### Computed change in volume per atom and distance to the site's neighbours of point defects in crystals that contain copper

The values of change in volume per atom and distance to the site's neighbours in the table come from PBE calculations in VASP on 18 point defects in crystals that contain copper.

```
crystal     crystal structure                                                              defect  change in volume (%)  mean distance to neighbours (Å)
Cu2Pt                    Immm                                                              20% Ni                -2.530                           2.6021
BaGa4Cu3               P4/mmm                                                            8.33% Co                -1.113                           2.4821
Cu2O                     Cmme  N-doped, +2.4% biaxial strain in the (110) plane, cell of 24 atoms                -0.680                           1.8235
AlCu                  WC type                                          Si-doped, cell of 36 atoms                -0.175                           2.6804
Co3Cu                   P-6m2                                                            16.7% Ni                 0.177                           2.4844
AlCuAsI            I2_12_12_1                                                             12.5% S                 0.204                           2.3772
RbCuTe                 P4/nmm                       25% Zn, +1% biaxial strain in the (001) plane                 0.252                           2.8260
Cu5Ag3O4                 P2/m                                          Na-doped, cell of 24 atoms                 0.405                           2.1625
LiCuPO4                   P-1                                           N-doped, cell of 28 atoms                 0.481                           1.6688
Cu2ZnSnSe4                I-4                                          Pd-doped, cell of 32 atoms                 0.722                           2.5037
LaCu2Si2               I4/mmm                                          As-doped, cell of 25 atoms                 0.741                           2.5556
Al2NiCu                P4/mmm                                                            12.5% Pt                 0.870                           2.6114
MgCu2             cubic Laves                                          Pt-doped, cell of 24 atoms                 1.086                           2.5859
MnNi4Cu3               I4/mmm                                                            8.33% Pd                 1.151                           2.5791
CaCuP                P6_3/mmc                                          Mg-doped, cell of 24 atoms                 2.631                           2.4339
SrCu2O2              I4_1/amd                                          Cl-doped, cell of 30 atoms                 3.785                           2.4469
Cu4SnAs10                 R3m                                          Hg-doped, cell of 30 atoms                 4.601                           2.6049
LiCuAg6O4                I222                                          Cl-doped, cell of 24 atoms                 6.803                           2.6003
```

We find no clear link between the distance to the site's neighbours and the change in volume per atom in this set. Of all entries, RbCuTe with 25% Zn has the largest distance to the site's neighbours, at 2.8260 Å, and N-doped LiCuPO4 has the smallest, at 1.6688 Å.